**Computed minimum direct gaps of crystals that contain strontium**

Below are the minimum direct gaps of 9 crystals that contain strontium. These were computed, not measured. We used revTPSS as run in VASP. A prior relaxation with PBEsol supplied the crystal structures. Unlike the other columns, the mean atomic mass was not computed. It was derived from the formula.

| crystal | mean atomic mass (u) | minimum direct gap (eV) |
|---|---|---|
| BaSrTiSnO6 (P4mm) | 49 | 2.337 |
| SrHf2PbO6 (Pmm2) | 75 | 3.728 |
| Sr2TiSnO6 (Fm-3m) | 44 | 3.321 |
| SrCdF4 (R-3m) | 46 | 4.830 |
| Sr2ZrSnO6 (Pmm2) | 48 | 3.237 |
| Sr2ZrHfO6 (P4/mmm) | 54 | 3.869 |
| Sr2CuBrO2 (R-3m) | 58 | 2.603 |
| SrCaTiSnO6 (P4mm) | 39 | 2.520 |
| SrLi2SiO4 (P3_121) | 24 | 5.122 |

The largest minimum direct gap belonged to SrLi2SiO4. It came to 5.122 eV. The smallest belonged to BaSrTiSnO6, at 2.337 eV. Minimum direct gap and mean atomic mass showed no clear relation in this table. The mean minimum direct gap was 2.854 eV for the 4 crystals that contain tin. It was 4.030 eV for all other crystals.